# Crystals of space group P-1 and their net spin moment per atom and band gap

The table below lists the net spin moment per atom and band gap of 7 crystals of space group P-1, as calculated with r2SCAN in the unnamed plane-wave code. All calculations start from geometries that had been relaxed with PBE.

```
crystal     net moment per atom (μB)  band gap (eV)
FeCuRh2F12                      0.44           0.18
FeCuPt2F12                      0.31           0.00
NiCuRh2F12                      0.31           0.00
La2NiSiO6                       0.20           2.64
Li2TiCoO4                       0.38           0.87
La2FeSiO6                       0.40           1.01
La2MnSiO6                       0.50           2.29
```

Knowing the net spin moment per atom of a crystal in the table gives little indication of its band gap. The calculations say nothing about whether all of these crystals can be prepared, and some of them have so far existed only on paper.